Results for crystals that contain zirconium, longitudinal speed of sound and isotopically pure lattice thermal conductivity at 300 K

Here are the calculated longitudinal speed of sound and isotopically pure lattice thermal conductivity at 300 K for 9 crystals that contain zirconium, obtained with PBEsol in the unnamed plane-wave code.

| crystal | structure | longitudinal speed of sound (km/s) | lattice thermal conductivity at 300 K, single isotopes (W/(m K)) |
|---|---|---|---|
| Ba3Zr2TiO9 | P-3m1 | 7.0 | 5.0 |
| ZrO2 | Pca2_1 | 7.6 | 9.2 |
| ZrO2 | P2_1/c | 7.2 | 10.6 |
| Zr3HfO8 | C222 | 6.5 | 10.1 |
| ZrGeO4 | Pmn2_1 | 7.9 | 9.9 |
| ZrTiO4 | Pmc2_1 | 4.9 | 3.1 |
| ZrHf3O8 | P2/m | 6.5 | 15.6 |
| Zr3Ge3N8 | R-3m | 7.1 | 5.7 |
| ZrHfGe2O8 | I-4 | 7.0 | 9.9 |

ZrHf3O8 has the highest isotopically pure lattice thermal conductivity at 300 K in the table (15.6 W/(m K)). The lowest isotopically pure lattice thermal conductivity at 300 K belongs to ZrTiO4 (3.1 W/(m K)). I see no clear link between the isotopically pure lattice thermal conductivity at 300 K and the longitudinal speed of sound here. Averaged over the 3 crystals that contain hafnium, the isotopically pure lattice thermal conductivity at 300 K is 11.9 W/(m K), against 7.2 W/(m K) for the rest.